### Single layers: calculated in-plane Young's modulus and mean nearest-neighbour distance

We report the in-plane Young's modulus and mean nearest-neighbour distance of 7 single layers, calculated at the PET-MAD-S 1.6 level with UPET 0.3.1.

| crystal | in-plane Young's modulus (N/m) | mean nearest-neighbour distance (Å) |
|---|---|---|
| MoO2 | 235 | 2.03 |
| NbSn3S8 | 61 | 2.53 |
| HfS2 | 71 | 2.55 |
| HfSe2 | 62 | 2.67 |
| GeSnI2F2 | 53 | 2.69 |
| HfTe2 | 46 | 2.89 |
| In2Te3 | 56 | 2.93 |

The in-plane Young's modulus and the mean nearest-neighbour distance broadly move in opposite directions: where the former is higher, the latter is usually smaller. HfS2 and NbSn3S8 run counter to this tendency. The in-plane Young's modulus of HfS2 (71 N/m) exceeds that of NbSn3S8 (61 N/m), whereas the mean nearest-neighbour distance of HfS2 (2.55 Å) is larger than that of NbSn3S8 (2.53 Å).